**Calculated maximum gap near the Fermi level and change in volume per atom for point defects in crystals that contain indium**

The rows hold 14 point defects in crystals that contain indium. Their maximum gap near the Fermi level and change in volume per atom are calculated values, obtained with r2SCAN in the unnamed plane-wave code.

```
crystal     crystal structure                                                             defect  max. gap near the Fermi level (eV)  change in volume (%)
InSb              zinc blende                                                             25% Gd                                0.75                   6.3
In2S3                    R-3c                                         Ge-doped, cell of 30 atoms                                0.47                   3.8
ScAlInN3                P-3m1                                         Pb-doped, cell of 48 atoms                                0.51                   1.8
Sc2InN3                  Immm                                                             25% Zr                                1.39                   1.3
AlIn5As2P4                 Cm                                         Pb-doped, cell of 36 atoms                                0.35                   1.3
InB2N3                 Cmc2_1                                         Be-doped, cell of 48 atoms                                1.49                   0.9
Al2Ga3InN6                 Cm                                                           11.1% Ge                                2.13                   0.8
MgGaInO4                  R3m                                         Cd-doped, cell of 28 atoms                                2.26                   0.7
CrIn2TeO8                Cmmm                                          N-doped, cell of 24 atoms                                0.57                   0.4
AlInAsP                   R3m  S-doped, +3% biaxial strain in the (0001) plane, cell of 28 atoms                                1.02                   0.1
GaInO3               P6_3/mmc                                                           7.14% Al                                2.27                  -0.4
AlGa4InP6                  R3                                         Si-doped, cell of 24 atoms                                1.59                  -0.6
AlIn6As7                   Cm                                         Ga-doped, cell of 28 atoms                                0.41                  -1.6
InAgAsCl                 P3m1                                                             25% Zn                                0.73                  -4.4
```

In this table the change in volume per atom neither rises nor falls with the maximum gap near the Fermi level in any clear way. InSb with 25% Gd has the largest change in volume per atom in the table, 6.3 %. InAgAsCl with 25% Zn has the smallest change in volume per atom, -4.4 %. The 4 crystals that contain arsenic have a mean change in volume per atom of -1.2 %. The others average 1.5 %.